## Point defects in crystals that contain aluminium: calculated gap between filled and empty levels and defect formation energy

For 9 point defects in crystals that contain aluminium, the gap between filled and empty levels and defect formation energy were determined by calculation. The method was PBE and the code was CP2K 2026.2.

| crystal | crystal structure | defect | gap between filled and empty levels (eV) | defect formation energy (eV) |
|---|---|---|---|---|
| Al3GaO6 | R3 | Ga-on-Al antisite (site 2 of 3), cell of 70 atoms | 4.4 | 3.12 |
| Al2GaInO6 | R3 | In-on-Al antisite (site 1 of 2), cell of 40 atoms | 2.8 | 4.55 |
| AlGaIn2O6 | P-6m2 | Al-on-In antisite, cell of 30 atoms | 1.5 | −3.15 |
| Al4GaAs5 | Imm2 | As-on-Al antisite (site 2 of 2), cell of 30 atoms | 0.6 | 2.14 |
| Sc2AlGaN4 | P4/mmm | Al-on-Sc antisite, cell of 32 atoms | 0.2 | 1.28 |
| AlInCu2O4 | R-3m | Li interstitial, cell of 33 atoms | 0.0 | 0.02 |
| Al4GaP5 | R3m | Cu interstitial, cell of 31 atoms | 0.0 | 1.98 |
| Ti2AlNi2P | R3m | Ti vacancy (4-fold site), cell of 23 atoms | 0.0 | 3.18 |
| Al2SbAs | Cm | As vacancy (site 2 of 2), cell of 31 atoms | 0.0 | 3.83 |

No clear relationship between the gap between filled and empty levels and the defect formation energy emerges from this table. The 4 crystals that contain oxygen have a mean gap between filled and empty levels of 2.2 eV, compared with 0.2 eV for the remainder. The defects considered are neutral, with formation energies referenced to exchange of atoms with the elemental phases.